Table of crystals that contain iron with their effective hole mass and mean nearest-neighbour distance

For 7 crystals that contain iron, the table gives the effective hole mass and mean nearest-neighbour distance that r2SCAN calculations in VASP yield.

| crystal | hole mass (mₑ) | mean nearest-neighbour distance (Å) |
|---|---|---|
| V4Fe4Bi3Sb (P-43m) | 1.0 | 2.525 |
| AlFe2BiO6 (R3) | 1.4 | 1.970 |
| Al3GaFe2 (C2) | 0.3 | 2.482 |
| Ga3Fe (P4_2/mnm) | 1.5 | 2.352 |
| NaHf2FeO6 (Amm2) | 1.8 | 2.011 |
| ScFeBi2O6 (R-3) | 1.6 | 2.119 |
| In6FeOs (Pmn2_1) | 0.9 | 2.626 |

As a rule, the effective hole mass is smaller where the mean nearest-neighbour distance is larger. The tendency does not hold for ScFeBi2O6 and AlFe2BiO6. Although ScFeBi2O6 has a larger mean nearest-neighbour distance (2.119 Å against 1.970 Å), its effective hole mass is larger than that of AlFe2BiO6 (1.6 mₑ against 1.4 mₑ). The mean nearest-neighbour distance ranges from 1.970 Å for AlFe2BiO6 to 2.626 Å for In6FeOs.